We have now calculated the density and mean nearest-neighbour distance for 10 crystals of space group C2, using MACE-MPA-0+D3(BJ) in MACE, and the results are collected in the table. We did not calculate the mean atomic mass. It is simply worked out from the formula. Not every crystal in this list is known to be makeable, and calculations like these cannot tell us. Some exist only on paper.

| crystal | mean atomic mass (u) | density (g/cm³) | mean nearest-neighbour distance (Å) |
|---|---|---|---|
| Lu4SO5 | 81.2 | 9.1 | 2.1912 |
| Al3InHg2Te8 | 115.6 | 5.8 | 2.6778 |
| Zn2Sn2Sb3P | 95.6 | 5.6 | 2.5079 |
| Zr2HfTiSO7 | 46.1 | 5.1 | 2.0464 |
| NaLiTaNbO6 | 40.0 | 5.1 | 2.0120 |
| AlIn3B2As4P2 | 62.9 | 4.9 | 2.3180 |
| Si3Ge3N8 | 29.6 | 4.7 | 1.7659 |
| K2Ag2SiGeO6 | 40.9 | 4.5 | 1.9501 |
| K6TaNbO16 | 31.9 | 3.4 | 1.8425 |
| Ca3Mg3N4 | 24.9 | 2.8 | 2.1591 |

As a rough rule here, the higher the mean atomic mass, the higher the density. The trend does not hold for AlIn3B2As4P2 compared with NaLiTaNbO6. With 62.9 u against 40.0 u, AlIn3B2As4P2 has the higher mean atomic mass, but its density of 4.9 g/cm³ is lower than that of NaLiTaNbO6, which is 5.1 g/cm³. Why is AlIn3B2As4P2 less dense than NaLiTaNbO6 when its atoms are heavier? They are spread out more, at 21.49 Å³ per atom compared with 13.04 Å³. Density is mean atomic mass over volume per atom, so the larger volume settles it. The density is highest for Lu4SO5 and lowest for Ca3Mg3N4, with values of 9.1 g/cm³ and 2.8 g/cm³.